We used MACE with MACE-MPA-0 to calculate the Poisson's ratio, density, volume per atom and formation energy of 17 crystals that contain sodium, and the table summarizes what came out.

| crystal | structure | Poisson's ratio | density (g/cm³) | volume per atom (Å³) | formation energy (eV/atom) |
|---|---|---|---|---|---|
| NaLiTa2O6 | Cmmm | 0.2094 | 6.77 | 12.0 | -2.793 |
| NaLaSn2O6 | C2/m | 0.2585 | 4.59 | 17.9 | -2.166 |
| NaScSn2O6 | C2/m | 0.2265 | 4.52 | 14.7 | -2.154 |
| KNaSb2O6 | R3 | 0.2517 | 4.43 | 15.0 | -1.778 |
| Na2Li4MnCl8 | I4/mmm | 0.2735 | 2.21 | 20.7 | -1.757 |
| NaSbO2 | C2/c | 0.2810 | 4.56 | 16.1 | -1.655 |
| Na2TeO3 | P-3 | 0.2803 | 3.90 | 15.7 | -1.611 |
| Ba2NaCu2AgO4 | P-1 | 0.3551 | 5.22 | 19.0 | -1.503 |
| CsNaI2 | P-3m1 | 0.2959 | 3.68 | 46.2 | -1.498 |
| NaRu2BiO6 | R3 | 0.3464 | 7.30 | 12.1 | -1.242 |
| Na3LiO2 | Ibam | 0.3830 | 1.93 | 15.5 | -1.224 |
| Na2MgSeS | I2_12_12_1 | 0.2900 | 2.21 | 27.2 | -1.113 |
| Na5In3O4 | I4/mmm | 0.2024 | 4.17 | 17.4 | -1.028 |
| NaYBiI | P4/mmm | 0.2864 | 5.65 | 32.9 | -0.957 |
| Na2GeS3 | Cmc2_1 | 0.3206 | 2.32 | 25.7 | -0.842 |
| NaMn2InTe4 | I-42m | 0.3836 | 4.41 | 35.7 | -0.391 |
| CsNa2Sb | Heusler | 0.3581 | 3.78 | 33.0 | -0.369 |

Of all the crystals listed, NaMn2InTe4 has the highest Poisson's ratio (0.3836) and Na5In3O4 the lowest (0.2024). As a rule, though not in every case, the crystals with a higher Poisson's ratio are also those with a higher formation energy. A counterexample is NaSbO2, whose Poisson's ratio (0.2810) is higher than that of Na5In3O4 (0.2024) but whose formation energy (-1.655 eV/atom) is lower than the value for Na5In3O4 (-1.028 eV/atom). Ba2NaCu2AgO4 and CsNa2Sb differ little in Poisson's ratio, at 0.3551 and 0.3581, but clearly in formation energy, at -1.503 eV/atom and -0.369 eV/atom.